Listed below are 10 crystals of three elements together with their density, mean nearest-neighbour distance and minimum optical phonon frequency, as calculated with PBEsol+SOC in the unnamed code.

```
crystal         structure  density (g/cm³)  mean nearest-neighbour distance (Å)  min. optical phonon at Γ (cm⁻¹)
HfSiO4           I4_1/amd             6.96                                1.710                            135.6
BaZrO3   cubic perovskite             6.28                                2.264                             88.8
AgGaS2              I-42d             4.79                                2.342                             35.0
GaAuTe2             I-42d             7.36                                2.665                             26.6
InAuTe2             I-42d             7.24                                2.734                             24.7
MgCuBi       half-Heusler             7.71                                2.748                            140.6
Cd2SeS             P4/mmm             6.65                                2.757                             39.7
LiMgBi       half-Heusler             5.80                                2.816                            124.3
MgHgBi       half-Heusler             8.62                                3.005                             83.4
CsMgBi             P4/nmm             5.40                                3.282                             43.9
```

In this table, the minimum optical phonon frequency and the density show no clear relation to each other. In this set, no crystal exceeds MgCuBi in minimum optical phonon frequency (140.6 cm⁻¹), and none falls below InAuTe2 (24.7 cm⁻¹).